Calculation of volume per atom and density for crystals that contain selenium

The table lists the volume per atom and density of 9 crystals that contain selenium, as calculated at the SevenNet-0 level with SevenNet. The mean atomic mass was determined from the formula of each crystal, not from the calculations.

| crystal | structure | mean atomic mass (u) | volume per atom (Å³) | density (g/cm³) |
|---|---|---|---|---|
| Na2Se | P6_3/mmc | 41.65 | 23.4 | 2.9 |
| Al6Se7 | P2_1/m | 54.98 | 21.4 | 4.3 |
| ZnCr2Se4 | spinel | 69.32 | 21.3 | 5.4 |
| Sn3SeS2 | Immm | 83.20 | 26.0 | 5.3 |
| ZnCdSe2 | R3m | 83.93 | 26.7 | 5.2 |
| Cd4Te3Se | Pmm2 | 113.93 | 34.7 | 5.4 |
| Cs2Se | Pnma | 114.93 | 46.6 | 4.1 |
| Pb4SeS3 | P4/mmm | 125.49 | 27.9 | 7.5 |
| CdHg5Se6 | P1 | 132.43 | 28.8 | 7.6 |

- Among the crystals listed, the volume per atom is largest for Cs2Se, at 46.6 Å³, and smallest for ZnCr2Se4, at 21.3 Å³.
- Where the volume per atom is larger, the mean atomic mass is mostly higher too.
- Na2Se goes against this: its volume per atom is larger than that of ZnCr2Se4 (23.4 Å³ against 21.3 Å³), yet its mean atomic mass is lower (41.65 u against 69.32 u).
- An exception is likewise recorded for Cd4Te3Se relative to Pb4SeS3. The larger volume per atom belongs to Cd4Te3Se, at 34.7 Å³ against 27.9 Å³, yet a mean atomic mass of 113.93 u is obtained for Cd4Te3Se, which is lower than the 125.49 u of Pb4SeS3.